Calculated c-axis Drude plasma energy, lattice parameter c and mean nearest-neighbour distance of crystals of the NiAs type

The table below lists the c-axis Drude plasma energy, lattice parameter c and mean nearest-neighbour distance of 12 crystals of the NiAs type, as calculated with PBEsol in the unnamed code.

```
crystal	c-axis Drude plasma energy (eV)	c (Å)	mean nearest-neighbour distance (Å)
NbAs	2.347	6.9658	2.619
LaH	3.637	6.6719	2.599
LaTe	3.708	7.9944	3.227
ZrAs	4.430	6.6277	2.730
PtSn	5.717	5.4345	2.730
NbS	6.159	6.5957	2.500
PtSb	6.252	5.4655	2.751
NiSe	6.309	5.0983	2.463
CdAu	7.057	5.4206	2.766
AlRh	7.841	7.8565	2.560
LiAu	8.431	5.3378	2.644
PtTe	8.463	5.5396	2.787
```

The mean nearest-neighbour distances and lattice parameters c in the table show no consistent connection. The smallest mean nearest-neighbour distance was calculated for NiSe, 2.463 Å, whereas LaTe reaches the largest mean nearest-neighbour distance in the set, 3.227 Å. For NbAs and LiAu, the mean nearest-neighbour distances agree closely (2.619 Å and 2.644 Å), while the lattice parameter c is 6.9658 Å for the first and 5.3378 Å for the second.